**Computed minimum direct gaps for crystals that contain germanium**

For 9 crystals that contain germanium we calculated the minimum direct gaps with HSE06, using VASP 6.6.1. The results are collected in the table below. All calculations were carried out on structures relaxed beforehand with PBEsol. The column for mean atomic mass requires no calculation, since it is fixed by the formula of each crystal.

| crystal | mean atomic mass (u) | minimum direct gap (eV) |
|---|---|---|
| Ti2Pt2SiGe (P-4m2) | 97.8 | 1.68 |
| SiGe11 (Cm) | 68.9 | 0.81 |
| Ag2GeS3 (Cc) | 64.1 | 1.41 |
| SiGe2 (Imm2) | 57.8 | 1.70 |
| K3LiGe4 (Pnma) | 51.8 | 1.79 |
| Y2HfGeO7 (Cm) | 49.2 | 6.12 |
| Ge3N4 (P6_3/m) | 39.1 | 3.51 |
| TiGe3O8 (C2/m) | 32.8 | 3.75 |
| TiGeO4 (C2) | 30.7 | 6.00 |

In general, the mean atomic mass tends to be lower where the minimum direct gap is larger. The comparison of Y2HfGeO7 with TiGe3O8 runs counter to this trend. Although Y2HfGeO7 has the larger minimum direct gap of the two (6.12 eV against 3.75 eV), its mean atomic mass is higher (49.2 u against 32.8 u). The 3 crystals that contain oxygen have a mean minimum direct gap of 5.29 eV, compared with 1.82 eV for the remainder.